### Defect formation energy and density of states near the Fermi level of point defects in crystals that contain tungsten

Listed below are the defect formation energy and density of states near the Fermi level of 11 point defects in crystals that contain tungsten. All values were obtained from r2SCAN calculations in VASP.

```
crystal      crystal structure                                                                  defect  defect formation energy (eV)  DOS within 0.4 eV of the Fermi level (states/eV per atom)
TaW2                      Fmmm                                      Ta-on-W antisite, cell of 36 atoms                           0.3                                                       0.50
NbW2Mo2C5                 P3m1                                      W-on-Nb antisite, cell of 40 atoms                           0.1                                                       0.28
W6Mo                      C2/m                      W vacancy (next to 2 Mo and 6 W), cell of 27 atoms                           3.6                                                       0.46
TiWSi4                    F222                                             W vacancy, cell of 35 atoms                           2.8                                                       0.31
W4Si5Ge3                  Amm2                     W vacancy (next to 1 Ge and 9 Si), cell of 23 atoms                           3.4                                                       0.20
Ta4Ru3W                 I4/mmm                                             W vacancy, cell of 31 atoms                           1.6                                                       0.74
TaWC2                     Pmm2                                            Ta vacancy, cell of 31 atoms                           5.0                                                       0.42
Ag3Ir3W4Mo2                 Pm  Ag-on-Ir antisite (next to 2 Ag, 2 Ir, 4 Mo and 4 W), cell of 24 atoms                           2.0                                                       0.61
NbWC2                    P-6m2                                      W-on-Nb antisite, cell of 32 atoms                           1.6                                                       0.35
ReWO6                     Cmmm                               O vacancy (site 2 of 6), cell of 23 atoms                           4.2                                                       0.31
TaWMoP3                   P3m1                     P vacancy (next to 3 Mo and 3 Ta), cell of 23 atoms                           3.6                                                       0.49
```

No clear relation between the defect formation energy and the density of states near the Fermi level is apparent in this table. The density of states near the Fermi level ranges from 0.20 states/eV per atom for the W vacancy in W4Si5Ge3 to 0.74 states/eV per atom for the W vacancy in Ta4Ru3W. Grouping the table by whether the crystals contain tantalum gives a mean density of states near the Fermi level of 0.54 states/eV per atom for those 4 crystals and 0.36 states/eV per atom for the others. Energies are reported for neutral defects, with atoms added or removed relative to the pure elements.